### Densities of states at the Fermi level for a set of crystals of four elements

For 12 crystals of four elements, the densities of states at the Fermi level below were computed with LDA using VASP 6.6.1. The geometries come from an earlier relaxation with PBEsol. Mean atomic mass comes from the formula, not from the calculations.

| crystal | mean atomic mass (u) | DOS at the Fermi level (states/eV per atom) |
|---|---|---|
| CoNiPt2Si4 (Pm) | 77.52 | 0.290 |
| NbPb2BiO6 (P4/mmm) | 81.23 | 0.217 |
| Pb2BiAsO6 (P4/mmm) | 79.43 | 0.185 |
| Sr2ZrRuO6 (I4/m) | 46.35 | 0.278 |
| TaPb2BiO6 (P4/mmm) | 90.03 | 0.199 |
| NiPdPt2Si4 (Pm) | 83.45 | 0.265 |
| VPb2BiO6 (P4/mmm) | 77.03 | 0.318 |
| Pb2BiPO6 (P4/mmm) | 75.03 | 0.160 |
| NiPt2IrSi4 (Pm) | 94.18 | 0.245 |
| Mn2AlGaGe2 (P4mm) | 58.64 | 0.838 |
| ZrNbCN (P4/mmm) | 52.54 | 0.354 |
| AlGa3P2N2 (P3m1) | 40.76 | 0.108 |

Here mean atomic mass and density of states at the Fermi level vary without a clear connection. The highest density of states at the Fermi level belongs to Mn2AlGaGe2 (0.838 states/eV per atom), the lowest to AlGa3P2N2 (0.108 states/eV per atom).

Such calculations cannot tell whether each of these crystals can be made. Some exist only on paper.